**Fermi velocity, density and lattice parameter a for a set of crystals of the CsCl type**

For 9 crystals of the CsCl type, we calculated the Fermi velocity, density and lattice parameter a with PBE, using VASP 6.6.1, and collect the results in the following table.

| crystal | mean Fermi velocity (×10⁵ m/s) | density (g/cm³) | a (Å) |
|---|---|---|---|
| OsSi | 8.748 | 13.96 | 2.961 |
| PtSi | 9.174 | 12.71 | 3.078 |
| TiOs | 7.416 | 13.36 | 3.093 |
| InIr | 3.111 | 14.77 | 3.256 |
| ZrRh | 5.404 | 9.00 | 3.296 |
| ScZn | 3.450 | 4.86 | 3.354 |
| LiIn | 12.222 | 5.16 | 3.396 |
| HfIn | 3.759 | 11.05 | 3.533 |
| ErZn | 1.302 | 8.40 | 3.583 |

Looking down the table, one sees that the density mostly runs opposite to the lattice parameter a: crystals with a larger lattice parameter a usually have a lower density. InIr is an exception to this trend: its lattice parameter a is larger than that of PtSi (3.256 Å against 3.078 Å), yet its density is higher (14.77 g/cm³ against 12.71 g/cm³).